Results for films that contain sulfur: work function, mean nearest-neighbour distance and surface energy

Calculations with PBE in GPAW 26.7.0 yield the work function, mean nearest-neighbour distance and surface energy of the 11 films that contain sulfur in the table.

| crystal | crystal structure | film | work function (eV) | mean nearest-neighbour distance (Å) | surface energy (J/m²) |
|---|---|---|---|---|---|
| CuS2(100) | Pnnm | 4.7 Å | 5.2 | 2.130 | 0.4 |
| Pt2TeSe2S(010) | Cm | 7.6 Å | 5.0 | 2.453 | 0.8 |
| ReTeS(001) | F-43m | 10.2 Å | 4.6 | 2.472 | 0.5 |
| LiCrSeS(11-20) | R3m | 5.4 Å | 4.6 | 2.380 | 0.8 |
| Hf3As2S3(10-10) | P-62m | 12.4 Å | 4.4 | 2.493 | 1.3 |
| Pb2SeS(100) | Pmmn | 6.5 Å | 4.3 | 2.916 | 0.5 |
| PbS(110) | rock salt | 6.4 Å | 4.3 | 2.914 | 0.6 |
| NaNbS2(10-10) | P6_3/mmc | 11.8 Å | 4.1 | 2.550 | 1.2 |
| TaInS2(11-20) | P-6m2 | 5.0 Å | 4.0 | 2.543 | 1.0 |
| ZrS(11-20) | WC type | 6.9 Å | 3.4 | 2.580 | 1.7 |
| BaTaS3(10-10) | P6_3/mmc | 6.0 Å | 2.9 | 2.627 | 0.2 |

In the table, the largest work function belongs to CuS2(100) (5.2 eV) and the smallest work function to BaTaS3(10-10) (2.9 eV). The work function and the mean nearest-neighbour distance tend to move in opposite directions across the table. A counterexample is Pb2SeS(100), whose work function of 4.3 eV is larger than the 3.4 eV of ZrS(11-20), while its mean nearest-neighbour distance, 2.916 Å, is larger than the 2.580 Å found for ZrS(11-20).